**Table of ionisation energy, electron affinity and minimum direct gap for films with (010) faces**

This table collects calculated values of ionisation energy, electron affinity and minimum direct gap for 7 films with (010) faces. The calculations used HSE06@PBE as implemented in GPAW. Before these calculations, the structures were relaxed with r2SCAN.

| crystal | crystal structure | film | ionisation energy (eV) | electron affinity (eV) | minimum direct gap (eV) |
|---|---|---|---|---|---|
| Ag2S(010) | Cmcm | 10.4 Å | 6.72 | 4.21 | 2.5 |
| Au2O3(010) | Fdd2 | 9.6 Å | 7.48 | 6.24 | 1.4 |
| AlGa2As2P(010) | Imm2 | 5.9 Å | 5.64 | 4.70 | 1.3 |
| HfO2(010) | P2_1/c | 10.3 Å | 4.86 | 1.54 | 3.3 |
| Ta2O5(010) | Pmmn | 6.5 Å | 6.82 | 3.04 | 4.8 |
| NaHO(010) | P2_1/m | 6.7 Å | 5.61 | 1.32 | 4.4 |
| PbCl2(010) | Pnma | 9.0 Å | 7.82 | 3.28 | 4.5 |

As a rule, a larger electron affinity goes with a smaller minimum direct gap, though the rule need not hold for every pair. Compare Ta2O5(010) with NaHO(010). The electron affinity is 3.04 eV for Ta2O5(010) and 1.32 eV for NaHO(010). The minimum direct gap, however, is 4.8 eV for Ta2O5(010) and 4.4 eV for NaHO(010), so it is larger for Ta2O5(010). Of all crystals in the table, Ta2O5(010) has the largest minimum direct gap, at 4.8 eV. The smallest minimum direct gap belongs to AlGa2As2P(010), at 1.3 eV.